# Crystals that contain magnesium: volume per atom and band gap

Here are 9 crystals that contain magnesium with their volume per atom and band gap. The values come from optB88-vdW calculations run in VASP. Mean atomic mass comes from the formula alone, not from the calculations.

```json
[
  {"crystal": "LaY4Mg5 (P4/mmm)", "mean atomic mass (u)": 61.61, "volume per atom (Å³)": 27.56, "band gap (eV)": 0.000},
  {"crystal": "MgZnTe2 (P4/mmm)", "mean atomic mass (u)": 86.22, "volume per atom (Å³)": 25.45, "band gap (eV)": 0.000},
  {"crystal": "MgZn2 (cubic Laves)", "mean atomic mass (u)": 51.69, "volume per atom (Å³)": 16.55, "band gap (eV)": 0.000},
  {"crystal": "Mg2AuAs (Heusler)", "mean atomic mass (u)": 80.13, "volume per atom (Å³)": 18.88, "band gap (eV)": 0.000},
  {"crystal": "MgB (P6_3/mmc)", "mean atomic mass (u)": 17.56, "volume per atom (Å³)": 13.33, "band gap (eV)": 0.000},
  {"crystal": "MgCdTe2 (P-4m2)", "mean atomic mass (u)": 97.98, "volume per atom (Å³)": 34.87, "band gap (eV)": 1.332},
  {"crystal": "MgSiAsP (I2_12_12_1)", "mean atomic mass (u)": 39.57, "volume per atom (Å³)": 22.48, "band gap (eV)": 1.365},
  {"crystal": "MgS (P4_2/mnm)", "mean atomic mass (u)": 28.18, "volume per atom (Å³)": 23.70, "band gap (eV)": 3.374},
  {"crystal": "KMgF3 (cubic perovskite)", "mean atomic mass (u)": 24.08, "volume per atom (Å³)": 12.77, "band gap (eV)": 7.331}
]
```

- There is a rough trend. A larger volume per atom usually comes with a higher mean atomic mass.
- Compare MgS and MgZn2: MgS has a volume per atom of 23.70 Å³ and MgZn2 one of 16.55 Å³, so MgS has the larger volume per atom. Its mean atomic mass is lower, though: 28.18 u for MgS, 51.69 u for MgZn2.
- MgCdTe2 has the largest volume per atom in the table at 34.87 Å³, and KMgF3 the smallest at 12.77 Å³.